For 12 films with (10-11) faces we compute the mean nearest-neighbour distance and minimum direct gap with PBE, using the unnamed code, and collect the results in the table below.

| crystal | crystal structure | film | mean nearest-neighbour distance (Å) | minimum direct gap (eV) |
|---|---|---|---|---|
| Ca2Zn3SnSb4(10-11) | – | 14 Å, Sn at the surface | 2.838 | 0.416 |
| Ca2MgZn3Sb4(10-11) | – | 14 Å, Mg at the surface | 2.805 | 0.468 |
| Ca2Zn3CdSb4(10-11) | – | 14 Å, Cd at the surface | 2.789 | 0.527 |
| CaZn2Sb2(10-11) | P-3m1 | 10.4 Å | 2.756 | 0.731 |
| Li2Nb2SeO5(10-11) | – | 9 Å, Se at the surface | 1.966 | 2.171 |
| Na2Nb2SeO5(10-11) | – | 9 Å, Se at the surface | 2.043 | 2.529 |
| Li2Nb2SO5(10-11) | – | 9 Å, S at the surface | 1.951 | 2.557 |
| TiO2(10-11) | P3_121 | 3.9 Å | 1.878 | 2.640 |
| Na2Nb2SO5(10-11) | – | 9 Å, S at the surface | 2.026 | 2.891 |
| Al2O3(10-11) | R-3c | 4.0 Å | 1.734 | 3.582 |
| LiNbO3(10-11) | R-3 | 17.3 Å | 1.915 | 3.749 |
| NaNbO3(10-11) | R-3 | 17.9 Å | 1.980 | 3.977 |

- The minimum direct gap spans a range from 0.416 eV for Ca2Zn3SnSb4(10-11) to 3.977 eV for NaNbO3(10-11).
- As a rule, though not without exception, the crystals with the larger mean nearest-neighbour distance show the smaller minimum direct gap.
- One exception concerns NaNbO3(10-11) and TiO2(10-11): NaNbO3(10-11) has the larger mean nearest-neighbour distance, 1.980 Å compared with 1.878 Å, but its minimum direct gap, 3.977 eV, is larger than the 2.640 eV of TiO2(10-11).